This section reports calculated band gap and maximum atomic spin moment for 6 crystals that contain tantalum. All values come from r2SCAN calculations carried out in the unnamed code.

```
crystal     structure  band gap (eV)  max. spin moment of an atom (μB)
TaFePb2O6        I4/m           1.32                              4.09
TiTa2CrO8        Imm2           0.26                              2.49
TaCrO4         I4_1md           1.97                              2.42
Ta2Co7Mo4         R3m           0.00                              1.88
TaV2WO8          Cmm2           0.00                              1.70
TiTa2NbCo8        R3m           0.00                              1.55
```

Crystals with a larger band gap tend, on the whole, to have a larger maximum atomic spin moment as well. An exception is TaCrO4 compared with TaFePb2O6: although the band gap of TaCrO4 is larger (1.97 eV against 1.32 eV), its maximum atomic spin moment is smaller (2.42 μB against 4.09 μB).

Some of the crystals considered exist only on paper, and calculations of this type give no indication of whether all of them can be made.